Here are 12 sheets that contain sulfur. For each one we give the ionisation energy, band gap and electron affinity, calculated with LAK in VASP. Before these calculations, the structures had been relaxed with PBE+D3(BJ).

| crystal | form | ionisation energy (eV) | band gap (eV) | electron affinity (eV) |
|---|---|---|---|---|
| Sb4Se5S | 2 layers | 5.2 | 1.3 | 4.0 |
| WS2 | turned 180°, S over W | 5.4 | 1.6 | 3.9 |
| PtS2 | 3 layers | 5.7 | 0.9 | 4.8 |
| WMoS4 | single layer | 6.0 | 2.0 | 4.1 |
| MoS2 | single layer | 6.2 | 1.9 | 4.2 |
| Hf2SnSe3S3 | 2 layers | 6.3 | 0.9 | 5.4 |
| InS | 2 layers | 6.5 | 2.1 | 4.4 |
| HfS2 | 4 layers | 6.7 | 1.6 | 5.1 |
| ZrHf2S6 | 2 layers | 6.8 | 1.7 | 5.2 |
| TiSn4S10 | 2 layers | 7.0 | 1.2 | 5.7 |
| SnS2 | 4 layers | 7.1 | 2.1 | 5.0 |
| ZrSn3S8 | 2 layers | 7.1 | 1.4 | 5.7 |

The mean electron affinity is 5.5 eV for the 4 crystals that contain tin. It is 4.5 eV for all the others. Crystals with a larger electron affinity tend to have a higher ionisation energy as well. The tendency does not always hold. For Hf2SnSe3S3 the electron affinity is 5.4 eV, for SnS2 it is 5.0 eV. The ionisation energy of Hf2SnSe3S3 is 6.3 eV, which is lower than the 7.1 eV of SnS2.